Below are the density, minimum optical phonon frequency and estimated Vickers hardness of 8 crystals of space group Imm2 that contain phosphorus. They were calculated with SevenNet-l3i5. The program was SevenNet 0.13.0. Unlike the other columns, the mean atomic mass does not come from the calculations. It is read off the formula.

| crystal | density (g/cm³) | min. optical phonon at Γ (cm⁻¹) | mean atomic mass (u) | estimated Vickers hardness (GPa) |
|---|---|---|---|---|
| In5Sb2As2P | 5.3 | 32 | 99.8 | 2.9 |
| In3As2P | 5.1 | 57 | 87.5 | 3.7 |
| Al5Sb2As2P | 3.6 | 60 | 55.9 | 4.0 |
| Ga5AsP4 | 4.3 | 71 | 54.7 | 5.6 |
| AlGaInP3 | 3.7 | 82 | 50.7 | 5.7 |
| Al3As2P | 3.2 | 96 | 43.6 | 5.1 |
| AlGa2P2N | 4.0 | 85 | 40.4 | 5.9 |
| Al5AsP4 | 2.6 | 87 | 33.4 | 6.0 |

No crystal in the table has a minimum optical phonon frequency above that of Al3As2P, which is 96 cm⁻¹. None has a minimum optical phonon frequency below that of In5Sb2As2P, which is 32 cm⁻¹. The table shows a tendency. The minimum optical phonon frequency mostly falls as the mean atomic mass grows. Al3As2P and AlGa2P2N go against this tendency. The mean atomic mass of Al3As2P is higher, at 43.6 u against 40.4 u. Yet its minimum optical phonon frequency is higher, at 96 cm⁻¹ against 85 cm⁻¹. Consider the 5 crystals that contain aluminium. Their minimum optical phonon frequency has a mean of 82 cm⁻¹. The other crystals have a mean minimum optical phonon frequency of 53 cm⁻¹.